Bulk modulus, lattice parameter c and density for a set of crystals of space group Pc that contain antimony

Below are bulk modulus, lattice parameter c and density for 6 crystals of space group Pc that contain antimony, as obtained from calculations with PET-OMAD-S in UPET 0.3.1. The column for mean atomic mass is computed from the formula alone.

| crystal | bulk modulus (GPa) | c (Å) | density (g/cm³) | mean atomic mass (u) |
|---|---|---|---|---|
| TaNbSb2 | 140.3 | 6.6284 | 10.362 | 129.3 |
| Hg2BiSbAs2 | 20.6 | 6.7811 | 9.126 | 147.0 |
| Al3Ga3Sb2As2P2 | 61.6 | 7.0243 | 4.338 | 62.1 |
| Al3Ga3Sb2As4 | 58.4 | 7.1284 | 4.658 | 69.4 |
| AlGaSbAs | 55.9 | 7.2140 | 4.748 | 73.3 |
| AlGaIn2Sb2As2 | 51.4 | 7.4855 | 5.248 | 90.0 |

Where the density is higher, the mean atomic mass is usually higher too. TaNbSb2 and Hg2BiSbAs2 do not follow this tendency. TaNbSb2 has the higher density (10.362 g/cm³ against 9.126 g/cm³), but its mean atomic mass is lower (129.3 u against 147.0 u). Hg2BiSbAs2 has the heavier atoms, yet it is the less dense of the two. The reason is the space they occupy: the volume per atom is 26.74 Å³ for Hg2BiSbAs2 against 20.73 Å³ for TaNbSb2, and density is mean atomic mass divided by volume per atom.